This table records the lattice parameter a and formation energy calculated for 9 crystals of space group R-3c that contain oxygen. SIESTA was used with AM05 throughout.

```
crystal   a (Å)  formation energy (eV/atom)
Sc2O3    5.3292                       -3.60
YAlO3    5.2704                       -3.46
LaAlO3   5.3644                       -3.35
ScAlO3   5.1303                       -3.34
SrNbO3   5.6994                       -2.94
CaNbO3   5.6103                       -2.87
TaAgO3   5.5078                       -2.04
LiBiO3   5.5303                       -1.08
AgSbO3   5.6275                       -0.76
```

Where the lattice parameter a was larger, the formation energy was usually higher too. The tendency did not hold for SrNbO3 and LiBiO3. SrNbO3 had a lattice parameter a of 5.6994 Å and a formation energy of -2.94 eV/atom, while LiBiO3 had 5.5303 Å and -1.08 eV/atom, so the larger lattice parameter a came with the lower formation energy. Averaged over the 3 crystals that contain aluminium, the lattice parameter a was 5.2550 Å. For the rest it was 5.5507 Å.